Listed here are 6 crystals of space group C2/m that contain iron together with their lattice parameter a and maximum atomic spin moment, each calculated with LDA in VASP.

\begin{tabular}{lrr}
\hline
crystal & a (Å) & max. spin moment of an atom (μB) \\
\hline
Fe7Ni & 9.11 & 1.97 \\
Cr3Fe2 & 11.47 & 1.45 \\
FeHgPd2O4 & 11.93 & 1.38 \\
FeCoNi2 & 8.12 & 2.24 \\
FeCoNi & 12.60 & 1.61 \\
Fe2Ni3 & 8.11 & 2.34 \\
\hline
\end{tabular}

The largest lattice parameter a in the table belongs to FeCoNi, at 12.60 Å. The smallest belongs to Fe2Ni3, at 8.11 Å. A larger maximum atomic spin moment generally goes together with a smaller lattice parameter a in this table. Comparing FeCoNi with Cr3Fe2 gives a counterexample. The maximum atomic spin moment is larger for FeCoNi (1.61 μB against 1.45 μB), while the lattice parameter a is larger (12.60 Å against 11.47 Å).